### Calculated formation energy, mean nearest-neighbour distance and density of states near the Fermi level of crystals that contain hafnium

Calculations with PBEsol in VASP 6.6.1 give the formation energy, mean nearest-neighbour distance and density of states near the Fermi level of the 8 crystals that contain hafnium shown in the table. The mean atomic mass follows directly from the composition and is not a result of the calculations.

```
crystal,structure,formation energy (eV/atom),mean nearest-neighbour distance (Å),DOS within 0.2 eV of the Fermi level (states/eV per atom),mean atomic mass (u)
HfFe2W,P4/mmm,-0.08,2.595,0.799,118.5
HfTiTa2Si4,R3m,-0.32,2.550,0.590,87.6
HfTi2VSi4,Pmm2,-0.51,2.557,0.553,54.7
HfMoSi4,F222,-0.54,2.545,0.313,64.5
HfPd2Si2,I4/mmm,-0.77,2.456,0.491,89.5
HfTa3N4,C2/m,-1.24,2.221,0.308,97.2
Zr2HfNb2N5,I4mm,-1.67,2.215,0.344,61.7
Zr3HfCN3,Amm2,-1.75,2.266,0.264,63.3
```

Of the crystals listed, HfFe2W has the highest formation energy (-0.08 eV/atom) and Zr3HfCN3 the lowest formation energy (-1.75 eV/atom). Crystals with a higher formation energy generally have a larger mean nearest-neighbour distance.

Although the formation energy of HfTiTa2Si4 is higher than that of HfTi2VSi4 (-0.32 eV/atom against -0.51 eV/atom), its mean nearest-neighbour distance is smaller (2.550 Å against 2.557 Å). Averaged over the 3 crystals that contain nitrogen, the formation energy is -1.55 eV/atom, compared with -0.44 eV/atom for the rest.